We ran PBEsol in VASP 6.6.1 on 17 films with (0001) faces. What came out is the work function, surface energy and mean nearest-neighbour distance you see in the table.

```
crystal         crystal structure    film  work function (eV)  surface energy (J/m²)  mean nearest-neighbour distance (Å)
CoIr2(0001)             CdI2 type  19.1 Å                5.54                  2.247                                 2.55
Ir3W(0001)               P6_3/mmc   8.8 Å                5.44                  2.975                                 2.63
TiNi3(0001)              P6_3/mmc  18.5 Å                5.09                  2.388                                 2.46
Ta2Co9Mo(0001)               R-3m   6.1 Å                5.05                  3.107                                 2.46
CoNi2(0001)             CdI2 type   6.0 Å                4.96                  2.168                                 2.42
Ag3Au(0001)              P6_3/mmc  11.8 Å                4.72                  0.993                                 2.86
Ag(0001)                      hcp   4.7 Å                4.66                  0.963                                 2.86
TlMo3Te3(0001)             P6_3/m  11.4 Å                4.58                  0.896                                 2.79
Sb(0001)                     R-3m  18.4 Å                4.32                  0.293                                 2.93
TaSi2(0001)                P6_422  13.1 Å                4.27                  2.610                                 2.57
VSi2(0001)                 P6_422  10.6 Å                4.21                  2.423                                 2.47
Al(0001)                 P6_3/mmc  16.6 Å                4.18                  0.965                                 2.82
TaMo4(0001)                  R-3m  13.7 Å                4.06                  3.252                                 2.62
NbSi2(0001)                P6_422   8.8 Å                4.05                  2.501                                 2.56
Mg3Ag(0001)              P6_3/mmc   7.3 Å                4.01                  0.803                                 2.97
Li3Ag(0001)              P6_3/mmc  11.6 Å                3.48                  0.717                                 2.73
Na3Bi(0001)              P6_3/mmc  19.3 Å                2.85                  0.267                                 3.16
```

Put the surface energy next to the mean nearest-neighbour distance. Mostly, when one goes up, the other goes down. Here's an exception. The surface energy of TaMo4(0001), 3.252 J/m², is higher than the 2.168 J/m² of CoNi2(0001). Even so, the mean nearest-neighbour distance of TaMo4(0001) is larger: 2.62 Å, where CoNi2(0001) has 2.42 Å.